All values in the table are calculated results: the mean nearest-neighbour distance and density of 9 elemental crystals, obtained with optB88-vdW in CP2K.

```
crystal,mean nearest-neighbour distance (Å),density (g/cm³)
S (P3_121),2.117,2.217
Ba (bcc),4.314,3.689
Y (hcp),3.517,4.590
Ge (diamond),2.509,4.961
Sn (diamond),2.897,5.267
Nb (Fd-3m),2.882,8.086
Hg (fcc),3.510,10.893
Pd (P6_3/mmc),2.788,11.429
Hf (hcp),3.130,13.246
```

In this table we could not see any clear relation between the mean nearest-neighbour distance and the density. If we only looked at the mean nearest-neighbour distance, Y and Hg would seem alike (3.517 Å and 3.510 Å), but the density separates them clearly (4.590 g/cm³ against 10.893 g/cm³).